# Films that contain titanium: density of states near the Fermi level and work function

This entry collects the density of states near the Fermi level and work function of 10 films that contain titanium. The values are results of r2SCAN calculations performed with VASP. The crystal structures had previously been relaxed with PBE, and these calculations were made on the relaxed structures.

```json
[
  {"crystal": "TiMoSi2Ge2(110)", "crystal structure": "F222", "film": "6.3 Å", "DOS within 0.2 eV of the Fermi level (states/eV per atom)": 0.6, "work function (eV)": 4.31},
  {"crystal": "TiWSi2(010)", "crystal structure": "P-6m2", "film": "5.9 Å", "DOS within 0.2 eV of the Fermi level (states/eV per atom)": 0.8, "work function (eV)": 3.79},
  {"crystal": "TiNi(100)", "crystal structure": "Cmcm", "film": "8.4 Å", "DOS within 0.2 eV of the Fermi level (states/eV per atom)": 0.8, "work function (eV)": 3.11},
  {"crystal": "TiCu(100)", "crystal structure": "P4/nmm", "film": "7.8 Å", "DOS within 0.2 eV of the Fermi level (states/eV per atom)": 0.9, "work function (eV)": 3.54},
  {"crystal": "TiMo(100)", "crystal structure": "Cmmm", "film": "9.5 Å", "DOS within 0.2 eV of the Fermi level (states/eV per atom)": 1.3, "work function (eV)": 3.65},
  {"crystal": "TiAlNi2(110)", "crystal structure": "Heusler", "film": "8.3 Å", "DOS within 0.2 eV of the Fermi level (states/eV per atom)": 0.7, "work function (eV)": 4.29},
  {"crystal": "TiCoSi(100)", "crystal structure": "Pnma", "film": "12.2 Å", "DOS within 0.2 eV of the Fermi level (states/eV per atom)": 0.9, "work function (eV)": 4.89},
  {"crystal": "TiTaC2(110)", "crystal structure": "P4/mmm", "film": "4.4 Å", "DOS within 0.2 eV of the Fermi level (states/eV per atom)": 0.3, "work function (eV)": 3.34},
  {"crystal": "Ti2O3(0001)", "crystal structure": "R-3c", "film": "9.3 Å", "DOS within 0.2 eV of the Fermi level (states/eV per atom)": 1.0, "work function (eV)": 3.36},
  {"crystal": "Ti2SiGe3(100)", "crystal structure": "C2", "film": "8.7 Å", "DOS within 0.2 eV of the Fermi level (states/eV per atom)": 0.5, "work function (eV)": 4.30}
]
```

Comparison of the density of states near the Fermi level with the work function reveals no consistent tendency in either direction.